**Formation energy and mean nearest-neighbour distance across crystals that contain sulfur**

This memo reports formation energy and mean nearest-neighbour distance for 7 crystals that contain sulfur. All values come from PET-MAD-S 1.6+D3(BJ) calculations in UPET 0.3.1.

```
crystal      structure  formation energy (eV/atom)  mean nearest-neighbour distance (Å)
AuSbS3            C2/c                      −0.138                                 2.43
ZnGeS3             R3c                      −0.463                                 2.33
Cd2SbPS6            Cm                      −0.483                                 2.29
In4SeS3             Pm                      −0.734                                 2.54
WSeS              P3m1                      −0.812                                 2.45
Na4SeS          P4/mmm                      −1.324                                 2.83
Zr4HfSn3S16       C2/m                      −1.380                                 2.56
```

In general, where the mean nearest-neighbour distance is larger, the formation energy is lower. Compare AuSbS3 and Cd2SbPS6. The mean nearest-neighbour distance of AuSbS3 is larger, 2.43 Å against 2.29 Å, yet its formation energy of −0.138 eV/atom is higher than the −0.483 eV/atom of Cd2SbPS6. At −0.138 eV/atom, the formation energy of AuSbS3 is the highest in the set. Zr4HfSn3S16 has the lowest, −1.380 eV/atom.